## Point defects in crystals that contain aluminium: computed defect formation energy, outward shift of the neighbours and maximum shift of a host atom

The table summarizes the defect formation energy, outward shift of the neighbours and maximum shift of a host atom computed for 11 point defects in crystals that contain aluminium, using the PET-OMAD-S method as implemented in UPET.

```
crystal     crystal structure                                                                   defect  defect formation energy (eV)  mean outward shift of neighbours (Å)  max. shift of a host atom (Å)
AlRu                     R-3m      Ru vacancy, +1% biaxial strain in the (111) plane, cell of 31 atoms                         1.376                                  0.02                          0.024
Al3SbAs2                I-4m2                                      Al-on-As antisite, cell of 30 atoms                         3.289                                  0.07                          0.134
Hf4Al6AgAu               C2/m  Au-on-Hf antisite (next to 2 Ag, 9 Al, 1 Au and 4 Hf), cell of 36 atoms                         0.810                                  0.01                          0.141
Al3GaPN3                 P3m1                         P-on-Al antisite (next to 1 N), cell of 32 atoms                         0.782                                  0.77                          0.769
AlCu                     R-3m                                      Al-on-Cu antisite, cell of 32 atoms                         0.136                                  0.04                          0.084
AlGa2BAs4                P3m1                         B-on-Ga antisite (site 1 of 2), cell of 32 atoms                         1.189                                 -0.25                          0.294
LiAl2Rh               Heusler                                      Al-on-Rh antisite, cell of 32 atoms                         2.072                                  0.10                          0.103
BaAl2             cubic Laves                                             Ba vacancy, cell of 23 atoms                         1.354                                 -0.05                          0.137
Nb6AlSb                  Pm-3                                      Nb-on-Sb antisite, cell of 32 atoms                         1.436                                 -0.02                          0.025
Ti2AlGa                  Cmmm                                      Ga-on-Al antisite, cell of 32 atoms                        -0.247                                  0.00                          0.024
Nb3AlC2              P6_3/mmc                                      Nb-on-Al antisite, cell of 48 atoms                         1.141                                  0.02                          0.077
```

Among the crystals listed, the P-on-Al antisite in Al3GaPN3 exhibits the largest outward shift of the neighbours, at 0.77 Å, while the B-on-Ga antisite in AlGa2BAs4 exhibits the smallest, at -0.25 Å. The maximum shift of a host atom and the outward shift of the neighbours of the listed crystals do not appear to be correlated in any clear way.

The defects are treated as neutral, and their energies refer to atoms exchanged with the pure elements.